### Crystals of three elements: mean nearest-neighbour distance and density

For 13 crystals of three elements, the table gives the mean nearest-neighbour distance and density that GPAW 26.7.0 yields at the PBEsol level. We derive the mean atomic mass from the formula, not from the calculations.

| crystal | mean atomic mass (u) | mean nearest-neighbour distance (Å) | density (g/cm³) |
|---|---|---|---|
| Rb2PtTe2 (Immm) | 124.2 | 3.025 | 6.05 |
| TaCu3Te4 (P-43m) | 110.2 | 2.585 | 7.28 |
| Hf3Nb3Si2 (R32) | 108.8 | 2.662 | 10.31 |
| YAuS2 (P3m1) | 87.5 | 2.565 | 6.21 |
| GeSnSe2 (Cmc2_1) | 87.3 | 2.694 | 5.95 |
| TaNbP2 (Cm) | 84.0 | 2.521 | 8.96 |
| Al3Cu3Ir2 (P-6m2) | 82.0 | 2.444 | 9.46 |
| SrPI (I4mm) | 81.8 | 2.752 | 4.12 |
| AlInSe3 (R32) | 75.7 | 2.588 | 5.51 |
| Cd3AuP6 (P-1) | 72.0 | 2.347 | 5.93 |
| V4GaS8 (F-43m) | 40.8 | 2.289 | 4.00 |
| AlCuS2 (I-42d) | 38.7 | 2.274 | 3.53 |
| ScNO4 (I-4) | 20.5 | 1.492 | 3.39 |

The table places Hf3Nb3Si2 at the top in density, with 10.31 g/cm³, and ScNO4 at the bottom, with 3.39 g/cm³. Where the density is higher, the mean atomic mass is usually higher too. Al3Cu3Ir2 and Rb2PtTe2 run against this tendency: Al3Cu3Ir2 has the higher density of the two (9.46 g/cm³ against 6.05 g/cm³), yet its mean atomic mass, 82.0 u, is lower than that of Rb2PtTe2, 124.2 u. The larger volume per atom of Rb2PtTe2 explains why it is less dense than Al3Cu3Ir2 despite its heavier atoms: the volume per atom is 34.078 Å³ for Rb2PtTe2 and 14.390 Å³ for Al3Cu3Ir2. For the 3 crystals that contain sulfur, the mean density is 4.58 g/cm³, while the remaining crystals average 6.70 g/cm³.